# Table of maximum atomic spin moment and mean nearest-neighbour distance for crystals of space group R-3m

Using VASP 6.6.1 with r2SCAN, maximum atomic spin moment and mean nearest-neighbour distance were calculated for 11 crystals of space group R-3m. The table gives the results. Mean atomic mass follows from the chemical formula alone and is given for comparison.

| crystal | max. spin moment of an atom (μB) | mean nearest-neighbour distance (Å) | mean atomic mass (u) |
|---|---|---|---|
| FePd | 3.16 | 2.667 | 81 |
| CoRu | 1.95 | 2.585 | 80 |
| GdInN2 | 6.75 | 2.401 | 75 |
| FeNi | 2.84 | 2.510 | 57 |
| Cs4Ni3HgF12 | 1.73 | 2.239 | 57 |
| Cs4MnNi3F12 | 4.64 | 2.231 | 50 |
| MnPdO2 | 3.70 | 1.997 | 48 |
| K3NaFeCl6 | 3.60 | 2.681 | 37 |
| KCrO2 | 2.91 | 2.187 | 31 |
| NaCrO2 | 2.90 | 2.099 | 27 |
| LiCrO2 | 2.87 | 2.033 | 23 |

- At 6.75 μB, the maximum atomic spin moment of GdInN2 is the largest in the set, while Cs4Ni3HgF12 sits at the bottom with 1.73 μB.
- Plotted against each other, mean nearest-neighbour distance and maximum atomic spin moment show no clear pattern for these crystals.
- The maximum atomic spin moment climbs steadily down the group in LiCrO2 2.87 μB, NaCrO2 2.90 μB, KCrO2 2.91 μB.

Some of these crystals exist only on paper. Calculations like these cannot say which ones can be made.